## Table of effective electron masses for crystals that contain aluminium

For 7 crystals that contain aluminium, the table gives the effective electron masses as calculated with PBEsol+D3(BJ) using GPAW 26.7.0. The crystal structures were relaxed with PBEsol beforehand. The mean atomic mass is derived from the formula alone.

| crystal | structure | mean atomic mass (u) | electron mass (mₑ) |
|---|---|---|---|
| AlGa4InAs6 | Cm | 73 | 0.035 |
| Al2In3As4P | Cm | 73 | 0.050 |
| AlGaIn2S6 | P-6m2 | 52 | 0.089 |
| Al3Ga2InAs3P3 | Cm | 54 | 0.114 |
| AlGa2InO6 | R3 | 38 | 0.248 |
| AlGa2InO6 | Cm | 38 | 0.254 |
| Al6GaBN8 | Pm | 22 | 0.339 |

Crystals with a larger effective electron mass tend to have a lower mean atomic mass, though not in every case. Compared with AlGaIn2S6, Al3Ga2InAs3P3 has the larger effective electron mass (0.114 mₑ against 0.089 mₑ) and still the higher mean atomic mass (54 u against 52 u). Crystals that contain arsenic, 3 in number, average 0.066 mₑ in effective electron mass. The remaining ones average 0.233 mₑ. The largest effective electron mass is found for Al6GaBN8 and the smallest for AlGa4InAs6, with 0.339 mₑ and 0.035 mₑ.